**Maximum shift of a host atom and outward shift of the neighbours of cadmium vacancies in crystals that contain sulfur**

The table lists the maximum shift of a host atom and outward shift of the neighbours of 12 cadmium vacancies in crystals that contain sulfur. All values were calculated with PBEsol in GPAW.

```
crystal     crystal structure                                               defect  max. shift of a host atom (Å)  mean outward shift of neighbours (Å)
CdS               zinc blende                         Cd vacancy, cell of 31 atoms                           0.14                                 -0.14
CdZnS2                   P3m1           Cd vacancy (site 2 of 3), cell of 35 atoms                           0.24                                 -0.24
Cd4TeSeS2                 R3m  Cd vacancy (next to 1 S and 3 Se), cell of 31 atoms                           0.21                                 -0.20
Zn3CdS4                  P3m1                         Cd vacancy, cell of 31 atoms                           0.25                                 -0.21
Cd6SeS5                  P3m1           Cd vacancy (site 6 of 6), cell of 35 atoms                           0.29                                 -0.28
Cd2SeS                    R3m  Cd vacancy (next to 1 S and 3 Se), cell of 27 atoms                           0.31                                 -0.26
Cd2TeS                    R3m  Cd vacancy (next to 1 S and 3 Te), cell of 27 atoms                           0.46                                 -0.37
MnCd4S5                   R3m           Cd vacancy (site 4 of 4), cell of 29 atoms                           0.25                                 -0.12
Cd5HgS6                    Cm           Cd vacancy (site 1 of 5), cell of 23 atoms                           0.13                                 -0.11
Zn2BeCdS4                P3m1                         Cd vacancy, cell of 31 atoms                           0.29                                 -0.25
Cd5SeS4                   R3m           Cd vacancy (site 5 of 5), cell of 29 atoms                           0.28                                 -0.25
Zn2Cd4Se5S               P3m1           Cd vacancy (site 3 of 4), cell of 35 atoms                           0.29                                 -0.26
```

As a rule, a larger outward shift of the neighbours goes with a smaller maximum shift of a host atom in this table. Compare the Cd vacancy in MnCd4S5 with the Cd vacancy in Cd4TeSeS2. The Cd vacancy in MnCd4S5 has an outward shift of the neighbours of -0.12 Å, the Cd vacancy in Cd4TeSeS2 one of -0.20 Å. Still, the Cd vacancy in MnCd4S5 has a larger maximum shift of a host atom, with 0.25 Å against 0.21 Å. The largest maximum shift of a host atom in the table belongs to the Cd vacancy in Cd2TeS, at 0.46 Å. The smallest belongs to the Cd vacancy in Cd5HgS6, at 0.13 Å.